Listed below are 9 crystals of space group I-42m that contain selenium with their volume per atom and band gap. These are calculated values, obtained with PBEsol in VASP. The mean atomic mass is simply derived from the formula and is not a calculated result. The band gaps given here come from PBEsol, which usually yields values smaller than measured ones.

| crystal | volume per atom (Å³) | band gap (eV) | mean atomic mass (u) |
|---|---|---|---|
| SrCaPb2Se6 | 30.213 | 0.00 | 101.6 |
| MgZnHg2Se4 | 26.510 | 0.29 | 100.8 |
| In2CdSe4 | 28.005 | 0.68 | 94.0 |
| MgIn2Se4 | 27.747 | 0.96 | 81.4 |
| Mn2GaAgSe4 | 24.286 | 0.00 | 75.4 |
| Cu3AsSe4 | 21.055 | 0.00 | 72.7 |
| MgGa2Se4 | 24.694 | 1.13 | 68.5 |
| Zn2SeS | 20.772 | 1.59 | 60.4 |
| MgAl2Se4 | 24.734 | 2.01 | 56.3 |

At 30.213 Å³, the volume per atom of SrCaPb2Se6 is the largest in the table. That of Zn2SeS, at 20.772 Å³, is the smallest. The volume per atom and the mean atomic mass tend to rise together: crystals with a larger volume per atom mostly show a higher mean atomic mass. This does not hold for MgAl2Se4 and Cu3AsSe4. The volume per atom of MgAl2Se4 is larger, at 24.734 Å³ against 21.055 Å³, but its mean atomic mass is lower, at 56.3 u against 72.7 u.